9 films that contain niobium, each with its surface energy and density of states near the Fermi level. The numbers come from my PBEsol calculations in GPAW 26.7.0.

```
crystal        crystal structure    film  surface energy (J/m²)  DOS within 0.2 eV of the Fermi level (states/eV per atom)
NbVS4(010)                  Cmmm   4.1 Å                   0.73                                                       1.26
NbGaC2(11-20)              P-3m1   8.8 Å                   1.86                                                       0.19
NbVSe4(001)               P2_1/c   8.6 Å                   0.69                                                       0.46
ZrHfNbN3(010)               Imm2   4.5 Å                   1.62                                                       0.45
TaNbN2(11-20)              P-6m2   7.4 Å                   2.93                                                       0.47
TaNb3O8(100)                Cmmm   3.5 Å                   1.45                                                       0.64
TaNbN(11-20)                P3m1   7.7 Å                   2.99                                                       0.62
Nb2WMo2(100)                C2/m  19.5 Å                   2.97                                                       0.63
NbSiAs(100)               P4/nmm  13.9 Å                   2.09                                                       0.38
```

The density of states near the Fermi level ranges from 0.19 states/eV per atom for NbGaC2(11-20) to 1.26 states/eV per atom for NbVS4(010). I find no clear relation between the surface energy and the density of states near the Fermi level in this table.